Calculations with PBEsol in VASP gave the Poisson's ratio, elastic constant C12 and density for 7 crystals of space group P3m1, which are tabulated below.

| crystal | Poisson's ratio | C12 (GPa) | density (g/cm³) |
|---|---|---|---|
| AlGaIn2Sb4 | 0.287 | 33.6 | 5.317 |
| ZnHg2Se3 | 0.358 | 40.6 | 7.280 |
| CdSnSb2 | 0.379 | 43.1 | 5.727 |
| Zn2CdHgS4 | 0.348 | 52.4 | 5.383 |
| ZnGeN2 | 0.286 | 118.2 | 5.984 |
| AlCuPt | 0.344 | 126.3 | 11.414 |
| CoNiRu | 0.290 | 190.2 | 10.482 |

Among these crystals, the density was highest for AlCuPt, with 11.414 g/cm³, and lowest for AlGaIn2Sb4, with 5.317 g/cm³. In general, a higher elastic constant C12 went together with a higher density, although not in every case. Against this tendency, the elastic constant C12 of Zn2CdHgS4 (52.4 GPa) exceeded that of ZnHg2Se3 (40.6 GPa), while the density of Zn2CdHgS4, at 5.383 g/cm³, was lower than that of ZnHg2Se3, at 7.280 g/cm³.